### Crystals that contain oxygen: effective electron mass and band gap

The table lists effective electron mass and band gap for 7 crystals that contain oxygen, calculated with PBE+D3(BJ) in GPAW 26.7.0. The column of mean atomic mass follows directly from each formula.

\begin{tabular}{lrrrr}
\hline
crystal & structure & electron mass (mₑ) & mean atomic mass (u) & band gap (eV) \\
\hline
ZrHfO4 & C2/m & 1.173 & 56 & 4.165 \\
Sb2AsPO8 & Pm & 0.766 & 40 & 2.970 \\
TeO2 & Pbca & 0.501 & 53 & 2.071 \\
V2O5 & P-1 & 2.875 & 26 & 1.812 \\
MgGeO3 & P4mm & 0.235 & 29 & 1.272 \\
BaGeCO & P3m1 & 0.132 & 59 & 0.424 \\
Y2TeSeO & R3m & 0.465 & 80 & 0.394 \\
\hline
\end{tabular}

By and large, the crystals with the larger band gap are also those with the larger effective electron mass. Against this tendency, the band gap of Sb2AsPO8 exceeds that of V2O5 (2.970 eV against 1.812 eV), while its effective electron mass is smaller: 0.766 mₑ against 2.875 mₑ. The largest band gap belongs to ZrHfO4 (4.165 eV), the smallest to Y2TeSeO (0.394 eV).